The table below contains 16 point defects in crystals that contain nickel. For each of them it gives the defect formation energy, maximum shift of a host atom and outward shift of the neighbours, which were calculated with MACE-MPA-0 using MACE.

```
crystal	crystal structure	defect	defect formation energy (eV)	max. shift of a host atom (Å)	mean outward shift of neighbours (Å)
Al4Ni2AgRu	P4/mmm	Ni-on-Ag antisite, cell of 32 atoms	-1.324	0.11	-0.11
NiPtSi2	Pm	Si vacancy (next to 2 Ni, 4 Pt and 4 Si), cell of 23 atoms	0.905	0.17	-0.04
Ti2NiMo	Heusler	Ni vacancy, cell of 31 atoms	2.745	0.04	-0.04
Fe4CoNi3	Cmmm	Ni vacancy (next to 2 Co, 8 Fe and 2 Ni), cell of 31 atoms	1.979	0.03	-0.02
GaNi7P2	I4/mmm	Ni vacancy (12-fold site), cell of 49 atoms	0.955	0.04	-0.01
Mg2GaNi3	R-3m	Ga vacancy, cell of 23 atoms	2.274	0.07	-0.01
Al3Ni2Cu	P4mm	Ni-on-Cu antisite, cell of 24 atoms	-0.508	0.08	-0.01
FeNiB	Ima2	Ni-on-Fe antisite, cell of 24 atoms	-0.019	0.02	0.00
HfTi3Ni4Si4	P-43m	Ni-on-Ti antisite, cell of 24 atoms	2.229	0.05	0.01
NiIrAs	P4/nmm	As-on-Ir antisite, cell of 24 atoms	0.667	0.23	0.03
Co3NiSi8	Pm-3m	Ni-on-Co antisite, cell of 24 atoms	0.296	0.03	0.03
Ti2CoNi2Si4	P3m1	Ni-on-Co antisite, cell of 36 atoms	0.027	0.06	0.04
La2InNi2	P4/mbm	Ni vacancy, cell of 29 atoms	0.486	0.15	0.04
CoNi2Si6	P-3m1	Si-on-Ni antisite, cell of 36 atoms	2.908	0.09	0.08
NiSi2	fluorite	Ni-on-Si antisite, cell of 24 atoms	-0.991	0.12	0.09
NiPdSi	P-62m	Pd-on-Si antisite (next to 3 Ni and 6 Pd), cell of 27 atoms	1.696	0.19	0.14
```

Comparing the defect formation energy with the maximum shift of a host atom across the table, no clear pattern appears. The defect formation energy ranges from −1.324 eV for the Ni-on-Ag antisite in Al4Ni2AgRu to 2.908 eV for the Si-on-Ni antisite in CoNi2Si6. Defect energies are given for neutral defects, with atoms exchanged with the pure elements.